The values in the table were not taken from experiment but calculated with PBEsol in FLEUR MaX-R8.1: they gave the band gaps of 11 crystals of space group P3m1 that contain sulfur. Before these calculations, the crystal structures had been relaxed with r2SCAN. Unlike the other columns, the mean atomic mass was not calculated but taken from the chemical formula.

| crystal | band gap (eV) | mean atomic mass (u) |
|---|---|---|
| Mg4Se3S | 2.647 | 46 |
| Zn4Se3S | 1.280 | 66 |
| ScCuS2 | 0.804 | 43 |
| LiSbS2 | 0.627 | 48 |
| MgCdSnS3 | 0.576 | 59 |
| Cd4Se3S | 0.528 | 90 |
| MgGeSnS3 | 0.204 | 52 |
| Hg4SeS3 | 0.000 | 122 |
| Cd3Hg3SeS5 | 0.000 | 98 |
| ZnHg2PbTe2S2 | 0.000 | 124 |
| Hg4Se3S | 0.000 | 134 |

The values Zn4Se3S 1.280 eV, Cd4Se3S 0.528 eV, Hg4Se3S 0.000 eV showed the band gap falling at each step as one element was taken further down its group. When the crystals were compared by band gap and by mean atomic mass, a larger band gap was mostly matched by a lower mean atomic mass. This did not hold for Zn4Se3S and LiSbS2. Although the band gap was larger for Zn4Se3S (1.280 eV) than for LiSbS2 (0.627 eV), the mean atomic mass of Zn4Se3S (66 u) was higher than that of LiSbS2 (48 u). For the 4 entries that contain mercury, the mean band gap came to 0.000 eV, whereas the other entries gave 0.952 eV.